**Computed values of volume per atom and density for elemental crystals**

Calculated values of the volume per atom and density are given below for 15 elemental crystals. They were obtained with PBE, using VASP.

| crystal | structure | volume per atom (Å³) | density (g/cm³) |
|---|---|---|---|
| B | Pmmm | 6.7 | 2.68 |
| Os | P-1 | 14.3 | 22.09 |
| Ru | Cmcm | 15.0 | 11.17 |
| Zn | P-6m2 | 16.2 | 6.70 |
| Mo | Cmmm | 17.2 | 9.27 |
| P | Fm-3m | 20.2 | 2.55 |
| S | Ia-3d | 20.3 | 2.63 |
| Zr | hcp | 23.4 | 6.48 |
| Te | Fmmm | 32.3 | 6.57 |
| Sr | R-3 | 61.0 | 2.38 |
| K | C2/m | 75.3 | 0.86 |
| K | Pm-3m | 80.0 | 0.81 |
| Rb | Pnma | 95.6 | 1.49 |
| K | Cmmm | 100.5 | 0.65 |
| Cs | P4_132 | 119.4 | 1.85 |

Among the crystals listed, Os has the highest density, at 22.09 g/cm³, whereas the lowest density, 0.65 g/cm³, belongs to K (Cmmm). The density tends to be lower where the volume per atom is larger. The tendency does not hold for Mo and B. Here Mo has the larger volume per atom (17.2 Å³, against 6.7 Å³ for B), but its density, 9.27 g/cm³, is higher than the 2.68 g/cm³ found for B. The higher density of Mo, which has the larger volume per atom, is explained by the mean atomic mass alone. For Mo it amounts to 96.0 u, whereas for B it is 10.8 u. Te and P constitute a further case in which the tendency is not obeyed. Despite the larger volume per atom of Te (32.3 Å³, as against 20.2 Å³), the density calculated for Te, 6.57 g/cm³, is higher than the 2.55 g/cm³ of P. That Te is denser than P, although its atoms occupy more volume, is due to the greater mass of its atoms. On average they weigh 127.6 u, as against 31.0 u in P. Of the crystals listed, 3 contain potassium. Their mean density is 0.77 g/cm³, against 6.32 g/cm³ for the others.